For 8 crystals of space group R-3m the table gives shear modulus, formation energy, Poisson's ratio and elastic constant C13, each value calculated at the MACE-MPA-0 level with MACE 0.3.16.

```
crystal   shear modulus (GPa)  formation energy (eV/atom)  Poisson's ratio  C13 (GPa)
Zr5C2N3                 167.7                       -1.45             0.23     153.58
AlIn3N4                  98.8                       -0.03             0.28     101.30
Hf8BN3O4                 89.3                       -2.04             0.32     155.54
Th2Zn17                  48.5                       -0.22             0.27      55.05
KCrS2                    36.3                       -0.94             0.26      33.44
NaCrS2                   35.2                       -0.94             0.27      33.01
LaSm                     19.3                        0.00             0.23      11.91
CsPt2S3                  15.8                       -0.71             0.30      17.59
```

- There is a tendency here: where the shear modulus is higher, the elastic constant C13 is usually higher too.
- Compare Zr5C2N3 with Hf8BN3O4. The shear modulus is higher for Zr5C2N3 (167.7 GPa against 89.3 GPa), but the elastic constant C13 of Zr5C2N3 is lower (153.58 GPa against 155.54 GPa).
- If you split the table, the 3 crystals that contain nitrogen come to a mean elastic constant C13 of 136.81 GPa, and the rest to 30.20 GPa.